## Table of maximum gap near the Fermi level and maximum shift of a host atom: point defects in crystals that contain gallium

The following 8 point defects in crystals that contain gallium were calculated with r2SCAN in the unnamed code, and the table reports their maximum gap near the Fermi level and maximum shift of a host atom.

```json
[
  {"crystal": "Y2GaInN4", "crystal structure": "R-3m", "defect": "In-on-Ga antisite, cell of 32 atoms", "max. gap near the Fermi level (eV)": 2.2, "max. shift of a host atom (Å)": 0.064},
  {"crystal": "Ga3AsP2", "crystal structure": "Cm", "defect": "P-on-As antisite (site 2 of 2), cell of 36 atoms", "max. gap near the Fermi level (eV)": 1.8, "max. shift of a host atom (Å)": 0.066},
  {"crystal": "Ga2In2AsP3", "crystal structure": "Cmm2", "defect": "As-on-In antisite, cell of 32 atoms", "max. gap near the Fermi level (eV)": 0.4, "max. shift of a host atom (Å)": 0.106},
  {"crystal": "Ga2In2Te5S", "crystal structure": "Cm", "defect": "S-on-Te antisite (next to 1 Ga and 2 In), cell of 30 atoms", "max. gap near the Fermi level (eV)": 0.2, "max. shift of a host atom (Å)": 0.187},
  {"crystal": "Ga4PN3", "crystal structure": "P-43m", "defect": "N-on-P antisite, cell of 64 atoms", "max. gap near the Fermi level (eV)": 0.3, "max. shift of a host atom (Å)": 0.239},
  {"crystal": "GaBAs2", "crystal structure": "R3m", "defect": "As-on-Ga antisite, cell of 28 atoms", "max. gap near the Fermi level (eV)": 0.4, "max. shift of a host atom (Å)": 0.306},
  {"crystal": "Ga2CdSe4", "crystal structure": "I-4", "defect": "Se vacancy, cell of 34 atoms", "max. gap near the Fermi level (eV)": 2.0, "max. shift of a host atom (Å)": 0.644},
  {"crystal": "ScAl2GaN4", "crystal structure": "Pm", "defect": "N interstitial, cell of 33 atoms", "max. gap near the Fermi level (eV)": 1.7, "max. shift of a host atom (Å)": 0.726}
]
```

The maximum shift of a host atom is largest for the N interstitial in ScAl2GaN4 and smallest for the In-on-Ga antisite in Y2GaInN4, with values of 0.726 Å and 0.064 Å respectively. Comparing the maximum shift of a host atom with the maximum gap near the Fermi level across the table reveals no consistent pattern. Of the crystals in the table, 3 contain indium. Their mean maximum shift of a host atom is 0.119 Å, while that of the rest is 0.396 Å.